Formation energy and effective hole mass of crystals that contain sulfur, calculated values

Using PBE in GPAW 26.7.0, we calculated the formation energy and effective hole mass of 10 crystals that contain sulfur, which the table below summarizes.

| crystal | structure | formation energy (eV/atom) | hole mass (mₑ) |
|---|---|---|---|
| Hf3TiS8 | P-4m2 | −1.2146 | 0.303 |
| ScAuSeS | R3m | −0.8852 | 0.246 |
| Ge5Se2S3 | Imm2 | −0.2268 | 0.130 |
| Li3PSeS3 | Aem2 | −0.8930 | 1.240 |
| Na3AsS4 | P-42_1c | −0.7701 | 1.052 |
| CaZnCr4S8 | F-43m | −0.8878 | 2.863 |
| Mg3SnPb2Se3S3 | Cm | −0.8683 | 0.289 |
| FeSeS | P2/m | −0.3996 | 0.791 |
| Cu2BiSbS4 | P2_1/m | −0.2730 | 1.285 |
| Cs2S3 | Cmc2_1 | −0.8397 | 3.962 |

In this table, the formation energy and the effective hole mass vary largely independently of each other. The mean effective hole mass is 0.539 mₑ among the 5 crystals that contain selenium and 1.893 mₑ among the rest.